Below are minimum optical phonon frequency and maximum zone-centre phonon frequency without LO shift of 14 crystals that contain tellurium. All values were calculated with PET-OMat-S in UPET.

| crystal | min. optical phonon at Γ (cm⁻¹) | max. phonon at Γ, no LO shift (cm⁻¹) |
|---|---|---|
| CrW2TeO12 (Imm2) | −235.70 | 1001.8 |
| Cr3TeO8 (Pm) | −60.02 | 701.6 |
| CoNi2TeO6 (R3) | 148.88 | 644.6 |
| GeTeO4 (Cmmm) | −109.19 | 631.9 |
| LiScTeS (Pmm2) | 74.82 | 389.9 |
| Li2CrTe2 (P-4m2) | 59.92 | 334.0 |
| Mg4Hg2Te4SeS (C2) | 18.29 | 300.6 |
| Mg2CdHgTe4 (Cm) | 23.85 | 246.9 |
| TeS3 (Im-3m) | 127.11 | 223.4 |
| NiCuTeSe (R3m) | 69.00 | 184.5 |
| Mn3CoTe4 (P-3m1) | 60.68 | 163.8 |
| SnPbTeS (R3m) | 28.70 | 160.9 |
| SnPbTeSe (R3m) | 30.02 | 128.8 |
| Hg3PbTe2Se2 (R3m) | −68.55 | 122.1 |

Between maximum zone-centre phonon frequency without LO shift and minimum optical phonon frequency the table shows no evident link. Where the table lists a negative frequency, the mode is imaginary, and the structure is not stable in this form. These calculations do not show whether all of these crystals can be made. Some exist only on paper.